The following table presents calculated values of the maximum shift of a host atom, defect formation energy and outward shift of the neighbours for 7 point defects in crystals that contain niobium. The calculations were performed in Quantum ESPRESSO with PBEsol.

| crystal | crystal structure | defect | max. shift of a host atom (Å) | defect formation energy (eV) | mean outward shift of neighbours (Å) |
|---|---|---|---|---|---|
| K2TaNbO6 | Amm2 | O vacancy (site 4 of 5), cell of 29 atoms | 0.174 | 5.443 | 0.159 |
| NbMo3CN3 | P3m1 | Nb-on-Mo antisite (site 1 of 3), cell of 32 atoms | 0.056 | -1.579 | 0.021 |
| TaNb4N5 | P-6m2 | Ta vacancy, cell of 39 atoms | 0.154 | 3.916 | 0.078 |
| NbC | rock salt | Nb vacancy, cell of 53 atoms | 0.053 | 4.696 | 0.024 |
| Ta3NbO10 | Pm | O vacancy (site 7 of 10), cell of 27 atoms | 1.124 | 5.982 | 1.124 |
| Hf2NbN3 | Immm | N vacancy (site 2 of 2), cell of 29 atoms | 0.102 | 3.108 | 0.008 |
| HfNbCN | R3m | C-on-N antisite, cell of 28 atoms | 0.039 | 1.548 | -0.025 |

On the whole, the outward shift of the neighbours is larger where the defect formation energy is higher. The Nb vacancy in NbC departs from this tendency: its defect formation energy is higher than that of the Ta vacancy in TaNb4N5 (4.696 eV against 3.916 eV), yet its outward shift of the neighbours is smaller (0.024 Å against 0.078 Å).

Each defect is taken to be neutral, and its energy is calculated for the exchange of atoms with the pure elements.